## Crystals of space group R3: formation energy, band gap, shear modulus and elastic constant C33

Calculated values of formation energy, band gap, shear modulus and elastic constant C33 are given for 12 crystals of space group R3. All calculations were carried out in VASP 6.6.1 at the PBEsol level.

```
crystal     formation energy (eV/atom)  band gap (eV)  shear modulus (GPa)  C33 (GPa)
SiBPN4                          -0.958            4.1                   88      358.1
AlGa3O6                         -2.251            3.3                  106      366.9
Mg2TiSnO6                       -2.613            3.1                   80      243.0
ScAlGaBiO6                      -2.440            2.9                   78      218.5
CsCdAs3O6                       -1.306            2.5                   12       75.8
Cd2SiGeO6                       -1.826            2.0                   61      247.2
ScAl2InS6                       -1.145            1.9                   39      145.9
Sc2AlGaS6                       -1.335            1.5                   27      121.3
AlGa3S6                         -0.700            1.1                   37      163.9
AlFeBi2O6                       -1.718            0.8                   55      173.8
TaWMoN3                         -0.741            0.0                  202      781.0
AlGa3Se6                        -0.512            0.0                   24      125.2
```

For most crystals in the table, a higher elastic constant C33 is accompanied by a higher shear modulus. An exception to this tendency is Cd2SiGeO6: its elastic constant C33 is higher than that of Mg2TiSnO6 (247.2 GPa against 243.0 GPa), yet its shear modulus is lower (61 GPa against 80 GPa). Of all entries, TaWMoN3 has the highest shear modulus, at 202 GPa, and CsCdAs3O6 the lowest, at 12 GPa.

Calculations of this kind do not show whether all of these crystals can be made. Some of them exist only on paper.